## Maximum atomic spin moment and maximum gap near the Fermi level, point defects in crystals that contain oxygen

This table gives 14 point defects in crystals that contain oxygen with their maximum atomic spin moment and maximum gap near the Fermi level, calculated in GPAW 26.7.0 with HSE06@PBE. The input structures are r2SCAN relaxed structures.

```
crystal      crystal structure                             defect  max. spin moment of an atom (μB)  max. gap near the Fermi level (eV)
K2BrClO6                   R3m         Se-doped, cell of 40 atoms                              0.13                                 3.6
Ba3SrMo4O16                 P1          F-doped, cell of 48 atoms                              0.69                                 3.4
PbO                          –                      25% Al, sheet                              0.15                                 2.6
KLiNb2O6                    C2         Zr-doped, cell of 30 atoms                              0.29                                 2.9
La2Si2O7                P2_1/m                           12.5% Bi                              0.18                                 3.2
ZnI2O6                    P2_1                           12.5% Si                              0.14                                 3.4
CsClO3                     R3m         Se-doped, cell of 35 atoms                              0.14                                 4.7
Y2O3                      R-3c  Li interstitial, cell of 31 atoms                              0.12                                 4.7
Li6BrClO2               P4/mmm       Br vacancy, cell of 39 atoms                              0.01                                 3.1
NaReO4                  I4_1/a                            12.5% N                              0.25                                 2.2
Li3AsO4                 Pmn2_1         Cl-doped, cell of 32 atoms                              0.22                                 3.2
Al2O3                     R-3c   H interstitial, cell of 41 atoms                              0.24                                 3.6
RbNa2BO3                  Pmmn         Ge-doped, cell of 28 atoms                              0.13                                 1.8
YNbO4                     C2/c                            3.12% N                              0.24                                 2.8
```

Maximum atomic spin moment is largest for F-doped Ba3SrMo4O16 (0.69 μB) and smallest for the Br vacancy in Li6BrClO2 (0.01 μB). Between maximum atomic spin moment and maximum gap near the Fermi level the table shows no evident link. Mean maximum atomic spin moment: 0.09 μB for the 3 crystals that contain chlorine, 0.24 μB for the others.